### Crystals of two elements: computed effective hole mass and volume per atom

For 17 crystals of two elements, effective hole mass and volume per atom were calculated with PBE+D3(BJ) in VASP. The table sums up what came out. The mean atomic mass in the table is not a calculated result. It follows directly from the formula.

| crystal | structure | mean atomic mass (u) | hole mass (mₑ) | volume per atom (Å³) |
|---|---|---|---|---|
| AlN | wurtzite | 20.49 | 0.668 | 10.40 |
| WO2 | P6_3/mmc | 71.95 | 0.458 | 11.61 |
| SnO2 | P6_3mc | 50.24 | 1.570 | 13.27 |
| SF4 | P2_12_12_1 | 21.61 | 3.876 | 15.75 |
| SnC | zinc blende | 65.36 | 0.163 | 16.21 |
| SrO | P4/nmm | 51.81 | 1.466 | 16.77 |
| Li2P3 | C2/m | 21.36 | 0.762 | 17.89 |
| AlS | P6_3mc | 29.52 | 0.615 | 21.35 |
| As2Se3 | C2/m | 77.35 | 0.243 | 22.89 |
| SeS | P2 | 55.52 | 0.559 | 24.13 |
| InSe | C2/m | 96.90 | 0.231 | 25.91 |
| BeBr2 | Ibam | 56.27 | 2.541 | 26.29 |
| PdBr2 | C2/c | 88.74 | 1.625 | 26.79 |
| SeBr4 | P2_12_12_1 | 79.72 | 2.747 | 30.82 |
| Ta2Se5 | Pmmn | 108.11 | 0.824 | 31.14 |
| BiCl3 | P-31m | 78.83 | 1.334 | 31.26 |
| SrI2 | fluorite | 113.81 | 0.598 | 41.73 |

- The largest effective hole mass in the table belongs to SF4, at 3.876 mₑ, and the smallest to SnC, at 0.163 mₑ.
- Knowing the mean atomic mass of a crystal here tells you little about its effective hole mass.
- Crystals that contain bromine (3 of them) average 2.304 mₑ in effective hole mass, compared with 0.955 mₑ for the remainder.